The following table collects the calculated layer spacing, band gap and energy above the bulk of 10 sheets that contain bromine. The calculations were carried out in SIESTA 5.4.2 at the LDA level.

```
crystal         form  layer spacing (Å)  band gap (eV)  energy above the bulk (J/m²)
HfTiAs2Br2  2 layers               6.04          0.579                           0.4
Zr2BrN2Cl   3 layers               9.30          1.099                           0.2
TiBrO       2 layers               7.72          0.000                           0.3
MoTe4Br     2 layers               6.41          0.779                           0.3
In2BrClO2   2 layers               8.12          2.090                           0.2
Ti2BrN2Cl   2 layers               9.04          0.286                           0.2
HfBrN       2 layers               9.66          1.807                           0.2
Hf2BrN2Cl   3 layers               9.24          1.463                           0.2
MgIBr       3 layers               6.33          3.364                           0.2
ZrBrN       2 layers               8.39          1.669                           0.2
```

A larger layer spacing goes, as a rule, with a lower energy above the bulk. Of TiBrO and MgIBr, it is TiBrO that has the larger layer spacing (7.72 Å, against 6.33 Å for MgIBr). Its energy above the bulk, however, is higher: 0.3 J/m² against 0.2 J/m².